The following 10 crystals of three elements were calculated with PBEsol. The program was VASP. The table shows their density, formation energy and mean nearest-neighbour distance. The mean atomic mass depends only on the formula. It is therefore not an outcome of the calculations.

| crystal | structure | mean atomic mass (u) | density (g/cm³) | formation energy (eV/atom) | mean nearest-neighbour distance (Å) |
|---|---|---|---|---|---|
| HfNbN2 | C2 | 75 | 11.361 | −1.6237 | 2.179 |
| Zr2TaC3 | P-6m2 | 67 | 7.769 | −0.5659 | 2.191 |
| V4Ge5Sn | I-4 | 69 | 6.433 | 0.1453 | 2.406 |
| CaFeO3 | cubic perovskite | 29 | 4.608 | −2.0787 | 2.019 |
| Zr3Mo3Si2 | R32 | 77 | 7.719 | −0.3366 | 2.607 |
| ZrSiC2 | P-4m2 | 36 | 4.535 | 0.0728 | 1.995 |
| HgGeO3 | R-3c | 64 | 9.918 | −1.0878 | 1.994 |
| NbAl10W | P321 | 46 | 4.857 | −0.1900 | 2.757 |
| Ta2NbCo9 | R3m | 82 | 11.835 | −0.2606 | 2.456 |
| CoRe6Mo | P-6m2 | 159 | 18.671 | 0.0634 | 2.678 |

- A trend is visible. Crystals with a higher density mostly show a higher mean atomic mass.
- Not every pair follows this. HgGeO3 has a density of 9.918 g/cm³, and V4Ge5Sn one of 6.433 g/cm³. The mean atomic mass of HgGeO3 is lower, however, at 64 u compared with 69 u.
- For V4Ge5Sn, the volume per atom is 17.7 Å³. For HgGeO3, it is 10.8 Å³. This difference outweighs the heavier atoms of V4Ge5Sn. As a result, V4Ge5Sn is the less dense crystal.
- At the top of the range lies CoRe6Mo, with a density of 18.671 g/cm³. At the bottom lies ZrSiC2, with 4.535 g/cm³.